Values for density and mean nearest-neighbour distance of 9 crystals that contain silicon come from PBE calculations run in SIESTA. The mean atomic mass is not a computed result, it follows from the formula.

```
crystal      structure  density (g/cm³)  mean nearest-neighbour distance (Å)  mean atomic mass (u)
Y2SiGeO7            Cm             4.23                                 1.81                  35.5
Hf3SiO8           C2/m             8.31                                 1.93                  57.6
Mn5Si3        P6_3/mcm             6.60                                 2.31                  44.9
CoNi3Si8          C2/m             4.77                                 2.33                  38.3
Fe2NiMo2Si4       P3m1             6.22                                 2.36                  52.7
PtSi              Pnma            11.98                                 2.45                 111.6
Si3Ge2Sn          P3m1             3.96                                 2.47                  58.0
Ca3SiO           Pm-3m             2.58                                 2.56                  32.9
NbW2Si5Ge         I4mm             8.65                                 2.64                  74.8
```

Where the density is higher, the mean atomic mass is mostly higher as well. Mn5Si3 breaks the pattern relative to Si3Ge2Sn, with a higher density (6.60 g/cm³ vs 3.96 g/cm³) but a lower mean atomic mass (44.9 u vs 58.0 u).

Although the atoms of Si3Ge2Sn are heavier, each takes up 24.4 Å³ compared with 11.3 Å³ in Mn5Si3. Density is mean atomic mass divided by volume per atom, so Si3Ge2Sn ends up the less dense of the two. PtSi tops the table in density with 11.98 g/cm³, while Ca3SiO sits at the bottom with 2.58 g/cm³.

Not all of these crystals are known to be makeable, and some exist only as calculations. These results don't settle that.